## Computed electron affinity, surface energy and minimum direct gap for films with (110) faces

We worked through 13 films with (110) faces in GPAW, computing the electron affinity, surface energy and minimum direct gap of each with PBEsol, and the results went into the table below.

| crystal | crystal structure | film | electron affinity (eV) | surface energy (J/m²) | minimum direct gap (eV) |
|---|---|---|---|---|---|
| KF(110) | rock salt | 20.6 Å | 0.82 | 0.4 | 4.8 |
| KH(110) | rock salt | 15.9 Å | 0.82 | 0.3 | 2.9 |
| KHS(110) | P2_1/m | 9.5 Å | 1.41 | 0.1 | 3.2 |
| Ba2PtH6(110) | Cmce | 10.9 Å | 1.76 | 0.6 | 2.0 |
| K3Sb(110) | Fm-3m | 5.9 Å | 2.02 | 0.2 | 0.2 |
| AlN(110) | zinc blende | 7.7 Å | 3.23 | 2.4 | 2.6 |
| Al2O3(110) | C2/m | 5.7 Å | 3.40 | 1.6 | 4.1 |
| LiAlH4(110) | P-43m | 14.2 Å | 3.45 | 0.2 | 3.8 |
| ZrSiO4(110) | I4_1/amd | 9.4 Å | 3.58 | 1.3 | 4.4 |
| HfGeTe4(110) | Cmc2_1 | 7.7 Å | 4.22 | 0.6 | 0.6 |
| ZnSnSb2(110) | I-42d | 4.4 Å | 4.33 | 0.5 | 0.8 |
| Ag3IBr2(110) | I4/mmm | 11.6 Å | 4.35 | 0.1 | 1.5 |
| AlAs(110) | zinc blende | 6.0 Å | 5.15 | 0.9 | 0.5 |

Put side by side, surface energy and electron affinity showed no clear relation for these crystals. Among the 4 crystals that contain aluminium, the average surface energy was 1.3 J/m², against 0.5 J/m² among all the others.